# Computed values for films with (110) faces: ionisation energy, minimum direct gap and electron affinity

Here we have 8 films with (110) faces. For each one the table gives the ionisation energy, minimum direct gap and electron affinity. These are calculated values, from PBE+D3 runs in SIESTA. Before these calculations, each structure was relaxed with PBE.

```
crystal          crystal structure    film  ionisation energy (eV)  minimum direct gap (eV)  electron affinity (eV)
ZnGeP2(110)                  I-42d   5.8 Å                     5.4                    0.431                   5.048
Na2LiGaAs2(110)               Cmce   4.6 Å                     3.6                    1.109                   2.712
GaP(110)               zinc blende  11.7 Å                     5.2                    1.848                   3.989
GeSnO4(110)                 I4_1md   4.7 Å                     8.1                    1.943                   6.111
In2Si2O7(110)                 C2/m  15.7 Å                     7.1                    2.167                   5.079
Mg2As2O7(110)                 C2/m  15.5 Å                     7.2                    3.159                   4.109
SiO2(110)                   rutile   9.0 Å                     7.8                    3.416                   4.342
SiGeO4(110)                 C222_1  10.1 Å                     8.3                    3.884                   4.478
```

There is a trend here. As the minimum direct gap goes up, the ionisation energy tends to go up too. Expect some exceptions. The trend does not hold for every pair. Compare Mg2As2O7(110) with GeSnO4(110). The minimum direct gap of Mg2As2O7(110) is 3.159 eV, that of GeSnO4(110) is 1.943 eV. But the ionisation energy of Mg2As2O7(110) is lower, at 7.2 eV against 8.1 eV. Which crystal has the largest minimum direct gap? It is SiGeO4(110), at 3.884 eV. The smallest belongs to ZnGeP2(110), at 0.431 eV.